For 13 nitrogen-doped crystals that contain sulfur, the change in volume per atom, distance to the site's neighbours and substitution energy were calculated with PET-OMat-S+D3(BJ) using UPET. The results are collected in the following table.

| crystal | crystal structure | defect | change in volume (%) | mean distance to neighbours (Å) | substitution energy (eV) |
|---|---|---|---|---|---|
| WMoTeS3 | P3m1 | N-doped, cell of 24 atoms | -1.553 | 2.0537 | 1.9 |
| W2Mo2TeS7 | P3m1 | N-doped, cell of 36 atoms | -0.791 | 2.0352 | 1.9 |
| WSeS | P-6m2 | N-doped, cell of 24 atoms | -1.649 | 2.0352 | 1.2 |
| ZrSnSe2S2 | P3m1 | N-doped, cell of 24 atoms | -2.175 | 2.1835 | 2.8 |
| Mo2SeS3 | P3m1 | N-doped, cell of 24 atoms | -1.261 | 2.0202 | 2.0 |
| Zr2TeSO2 | P2_1 | N-doped, cell of 24 atoms | 0.870 | 1.9990 | 1.8 |
| HgS | P3_221 | N-doped, cell of 24 atoms | -1.899 | 2.1116 | 3.6 |
| Zn2SeS | P6_3mc | N-doped, cell of 32 atoms | -2.658 | 1.9796 | 2.6 |
| W4Se3S5 | P3m1 | N-doped, cell of 36 atoms | -0.826 | 2.0396 | 1.9 |
| TiSnS4 | P-3m1 | N-doped, −0.8% biaxial strain in the (0001) plane, cell of 24 atoms | -1.379 | 1.9489 | 1.5 |
| In4TeSe2S | P3m1 | N-doped, cell of 32 atoms | -2.827 | 2.1703 | 2.7 |
| Al2SeS | P-6m2 | N-doped, cell of 32 atoms | -2.180 | 1.8726 | 1.4 |
| Al2CS | R3m | N-doped, −3.6% biaxial strain in the (0001) plane, cell of 28 atoms | -0.492 | 1.9412 | -2.5 |

At the two ends of the range in distance to the site's neighbours are N-doped Al2SeS, with 1.8726 Å, and N-doped ZrSnSe2S2, with 2.1835 Å. A higher substitution energy mostly goes together with a larger distance to the site's neighbours in this table. The tendency does not hold for N-doped Zn2SeS and N-doped WSeS: with 2.6 eV the substitution energy of N-doped Zn2SeS is higher than the 1.2 eV of N-doped WSeS, while the distance to the site's neighbours of N-doped Zn2SeS, 1.9796 Å, is smaller than that of N-doped WSeS, 2.0352 Å. Only neutral defects are considered, and the energies refer to exchange of atoms with the pure elements.